Properties of crystals of the Cu3Au type: density, lattice parameter a and formation energy

For 6 crystals of the Cu3Au type, the density, lattice parameter a and formation energy were calculated with PET-OMAD-S, using UPET, and are collected in the table. The mean atomic mass is derived from the chemical formula rather than from the calculations.

```
crystal  density (g/cm³)  a (Å)  formation energy (eV/atom)  mean atomic mass (u)
AgPb3               11.3  4.748                        0.12                 182.4
CuPd3               11.5  3.808                       −0.05                  95.7
AuPd3               14.2  3.925                       −0.05                 129.1
Nb3Ge                8.7  4.056                       −0.22                  87.8
Al3Cu                4.1  3.889                       −0.03                  36.1
AgPd3               11.8  3.915                        0.00                 106.8
```

Crystals with a higher mean atomic mass mostly have a higher density as well. Not all crystals follow this pattern. For AgPb3, the mean atomic mass is 182.4 u and thus higher than the 106.8 u of AgPd3, while the density of AgPb3 (11.3 g/cm³) is lower than that of AgPd3 (11.8 g/cm³).

The heavier atoms of AgPb3 are outweighed by the room they take up, with a volume per atom of 26.76 Å³ against 15.00 Å³ for AgPd3. As density is mean atomic mass over volume per atom, AgPb3 is the less dense of the two. The density increases steadily down the group in the series CuPd3 11.5 g/cm³, AgPd3 11.8 g/cm³, AuPd3 14.2 g/cm³, in which only one element is varied.